Calculations with r2SCAN in VASP 6.6.1 provide the effective hole mass and band gap of the 6 crystals of space group Ia-3 shown in the table below. Of the quantities listed, only the mean atomic mass is independent of the calculations, since it is fixed by the formula.

```
crystal  mean atomic mass (u)  hole mass (mₑ)  band gap (eV)
Cd3P2                    79.8           0.118            0.5
Zn3P2                    51.6           0.236            0.6
Be3P2                    17.8           0.268            1.2
C                        12.0           0.452            2.7
Mg3P2                    27.0           0.517            2.0
Ga2O3                    37.5           1.817            3.2
```

Within this set, the largest effective hole mass belongs to Ga2O3 (1.817 mₑ), while the smallest effective hole mass is found for Cd3P2 (0.118 mₑ). The effective hole mass and the band gap rise together in most cases, though not in every pair of crystals. Mg3P2 departs from this trend. Its effective hole mass is larger than that of C (0.517 mₑ against 0.452 mₑ), yet its band gap is smaller (2.0 eV against 2.7 eV).